## Crystals that contain bismuth: maximum atomic spin moment and density of states near the Fermi level

This table contains 8 crystals that contain bismuth. Their maximum atomic spin moment and density of states near the Fermi level were not taken from experiment but calculated with revPBE in SIESTA. Prior to these calculations, all structures were relaxed with PBEsol. The mean atomic mass listed in the table follows from the formula of each crystal rather than from the computed results.

| crystal | structure | mean atomic mass (u) | max. spin moment of an atom (μB) | DOS within 0.2 eV of the Fermi level (states/eV per atom) |
|---|---|---|---|---|
| BiFeO3 | R3c | 63 | 3.043 | 0.577 |
| BiFeO3 | R3m | 63 | 2.966 | 0.504 |
| SrVBi2 | I4/mmm | 139 | 2.872 | 0.448 |
| BiFeO3 | cubic perovskite | 63 | 2.557 | 0.489 |
| FeBiS3 | R3m | 72 | 2.510 | 0.681 |
| NiReBi | half-Heusler | 151 | 2.051 | 1.060 |
| In2Co3Pd3Bi2 | Pmm2 | 114 | 1.385 | 0.746 |
| VBiSe4 | Cmmm | 96 | 1.226 | 0.755 |

The density of states near the Fermi level and the maximum atomic spin moment largely run in opposite directions: the larger the maximum atomic spin moment, the lower the density of states near the Fermi level in most cases. Against this tendency, the density of states near the Fermi level of BiFeO3 (R3c) (0.577 states/eV per atom) is higher than that of SrVBi2 (0.448 states/eV per atom), even though the maximum atomic spin moment of BiFeO3 (R3c) (3.043 μB) is larger than that of SrVBi2 (2.872 μB). Of all entries, BiFeO3 (R3c) has the largest maximum atomic spin moment, at 3.043 μB, and VBiSe4 the smallest, at 1.226 μB. The average maximum atomic spin moment differs between the 4 crystals that contain iron (2.769 μB) and the rest of the table (1.883 μB).